Volumes per atom of crystals that contain zirconium

Calculations with PBE in VASP 6.6.1 gave the volumes per atom of 11 crystals that contain zirconium, which are listed in the table. The mean atomic mass in the table was not a result of the calculations but followed from the formula.

| crystal | structure | volume per atom (Å³) | mean atomic mass (u) |
|---|---|---|---|
| Zr3HfO8 | Amm2 | 11.47 | 48.35 |
| Zr3HfNi7Ge6 | R-3m | 14.75 | 76.40 |
| Zr2V3Zn | R-3m | 16.71 | 66.78 |
| Zr2Pb3O7 | I4/mmm | 15.48 | 76.34 |
| Zr2InSe3 | P-3m1 | 24.80 | 89.03 |
| Zr9CoW3Mo | P6_3/mmc | 20.27 | 109.10 |
| ZrHf2NbPb4O12 | I4/mmm | 14.25 | 78.09 |
| Y2Zr3Hf2Ti | Fmm2 | 24.19 | 107.04 |
| Zr2HfTa3N6 | P-62m | 11.30 | 82.32 |
| ZrHf3Al4N8 | P-3m1 | 10.46 | 52.92 |
| Zr2HfNb2N5 | Cm | 11.52 | 61.68 |

In most pairs of crystals, the one with the larger volume per atom also had the higher mean atomic mass. Not every pair followed it. Zr2V3Zn had a larger volume per atom than Zr2HfTa3N6 (16.71 Å³ against 11.30 Å³), but a mean atomic mass of 66.78 u, which was lower than the 82.32 u of Zr2HfTa3N6.

Volumes from PBE are usually slightly larger than measured ones, which makes the densities slightly too low.